Formation energy and volume per atom for a set of crystals of two elements

For 6 crystals of two elements, the formation energy and volume per atom were calculated with PBEsol, using VASP. The values are collected below.

| crystal | structure | formation energy (eV/atom) | volume per atom (Å³) |
|---|---|---|---|
| GaSi | wurtzite | 0.300 | 20.795 |
| ScCd4 | I4/m | -0.126 | 20.759 |
| Al7Sn | P4/mmm | 0.066 | 17.622 |
| W4Mo3 | I4mm | 0.373 | 15.905 |
| ZrV3 | Fm-3m | 0.192 | 14.989 |
| CoRh | Imma | 0.088 | 12.123 |

The formation energies do not follow the volumes per atom in any clear way in these data. No crystal here has a volume per atom above that of GaSi, which is 20.795 Å³, and none has one below that of CoRh, which is 12.123 Å³.